Calculated longitudinal speed of sound, minimum optical phonon frequency and Poisson's ratio of crystals that contain mercury

For 15 crystals that contain mercury I ran SevenNet-0+D3(BJ) calculations in SevenNet 0.13.0. The table shows the resulting longitudinal speed of sound, minimum optical phonon frequency and Poisson's ratio.

\begin{tabular}{lrrr}
\hline
crystal & longitudinal speed of sound (km/s) & min. optical phonon at Γ (cm⁻¹) & Poisson's ratio \\
\hline
Zn5HgSe2S4 (Cm) & 4.30 & 33 & 0.349 \\
Be2HgSeS2 (Imm2) & 4.28 & 57 & 0.295 \\
Li2HgGeO4 (C222\_1) & 4.14 & 22 & 0.356 \\
Mg2HgSeS2 (Imm2) & 4.03 & 47 & 0.369 \\
AlHgAsSe (R3m) & 3.63 & 45 & 0.357 \\
MgHg3O4 (Pm) & 3.51 & 14 & 0.448 \\
Cd2HgSeS2 (Imm2) & 3.36 & 22 & 0.413 \\
Zn2CdHgTe2Se2 (Cmm2) & 3.23 & 29 & 0.390 \\
CdHg4S5 (I-4m2) & 3.08 & 15 & 0.429 \\
In2HgS4 (I-4) & 3.08 & 48 & 0.326 \\
MgCd2HgTe4 (Pm) & 2.92 & 21 & 0.400 \\
CdHgTeS (P3m1) & 2.78 & 22 & 0.444 \\
CdHg4Te5 (I-4m2) & 2.59 & 11 & 0.415 \\
ZnHg2Se3 (C2) & 2.45 & 30 & 0.341 \\
Hg3PBrO4 (P2\_13) & 2.27 & 16 & 0.425 \\
\hline
\end{tabular}

Of all the entries, MgHg3O4 comes out with the highest Poisson's ratio (0.448), while the lowest Poisson's ratio belongs to Be2HgSeS2 (0.295). In general, the minimum optical phonon frequency goes down as the Poisson's ratio goes up. Where the Poisson's ratio is higher, the minimum optical phonon frequency tends to be lower.

It doesn't hold for every pair. For Mg2HgSeS2 I get a Poisson's ratio of 0.369 and a minimum optical phonon frequency of 47 cm⁻¹, for ZnHg2Se3 a Poisson's ratio of 0.341 and a minimum optical phonon frequency of 30 cm⁻¹, so Mg2HgSeS2 has the higher Poisson's ratio but its minimum optical phonon frequency is higher. Likewise, CdHgTeS has a higher Poisson's ratio than CdHg4Te5 (0.444 compared with 0.415), and still its minimum optical phonon frequency is higher, at 22 cm⁻¹ compared with 11 cm⁻¹. Li2HgGeO4 and AlHgAsSe are a good example that a similar Poisson's ratio doesn't mean a similar minimum optical phonon frequency. The Poisson's ratio values are 0.356 and 0.357, the minimum optical phonon frequency values 22 cm⁻¹ and 45 cm⁻¹.

Whether all of these crystals can be made is not something these calculations show. Some of them exist only on paper.